This table collects calculated surface energy, band gap and ionisation energy for 14 films that contain caesium. The calculations were carried out in GPAW with PBEsol.

| crystal | crystal structure | film | surface energy (J/m²) | band gap (eV) | ionisation energy (eV) |
|---|---|---|---|---|---|
| CsSrCl3(110) | Cmcm | 16.5 Å | 0.270 | 4.772 | 6.685 |
| CsSO2F(010) | Pnma | 6.3 Å | 0.158 | 4.406 | 6.362 |
| Cs2InAgF6(110) | Fm-3m | 6.4 Å | 0.295 | 2.503 | 6.281 |
| Cs2NaScI6(110) | Fm-3m | 8.4 Å | 0.115 | 2.463 | 5.809 |
| CsCSN(100) | Pnma | 7.9 Å | 0.106 | 4.164 | 5.465 |
| CsF(110) | rock salt | 12.8 Å | 0.260 | 4.432 | 5.166 |
| CsI(110) | CsCl type | 9.6 Å | 0.131 | 3.373 | 4.922 |
| CsBSe3(001) | P2_1/c | 5.9 Å | 0.239 | 1.609 | 4.581 |
| Cs2NbCuSe4(100) | Fddd | 5.7 Å | 0.811 | 0.217 | 3.889 |
| Cs2NiO2(110) | I4/mmm | 6.2 Å | 0.143 | 1.162 | 3.544 |
| Cs2PtC2(11-20) | P-3m1 | 8.4 Å | 0.319 | 0.742 | 2.299 |
| CsCuO(100) | Cmcm | 11.8 Å | 0.212 | 0.848 | 2.290 |
| Cs2CuAuO2(010) | C2/m | 5.8 Å | 0.189 | 0.930 | 2.106 |
| Cs4CuRhC4(11-20) | P-3m1 | 11.2 Å | 0.254 | 0.906 | 2.089 |

The band gap is largest for CsSrCl3(110), at 4.772 eV, and smallest for Cs2NbCuSe4(100), at 0.217 eV. Broadly speaking, the ionisation energy and the band gap rise together, though there are some exceptions. Cs2NbCuSe4(100) goes against this. Its ionisation energy is higher than that of Cs2CuAuO2(010) (3.889 eV against 2.106 eV), yet its band gap is smaller (0.217 eV against 0.930 eV). A further exception is found with Cs2InAgF6(110) and CsF(110). Here Cs2InAgF6(110) has the higher ionisation energy (6.281 eV against 5.166 eV), yet its band gap is smaller than that of CsF(110) (2.503 eV against 4.432 eV). The mean band gap is 0.725 eV for the 4 crystals that contain copper and 2.963 eV for all the others. CsSO2F(010) and Cs2InAgF6(110) have almost the same ionisation energy (6.362 eV and 6.281 eV), but their band gap differs clearly, at 4.406 eV and 2.503 eV.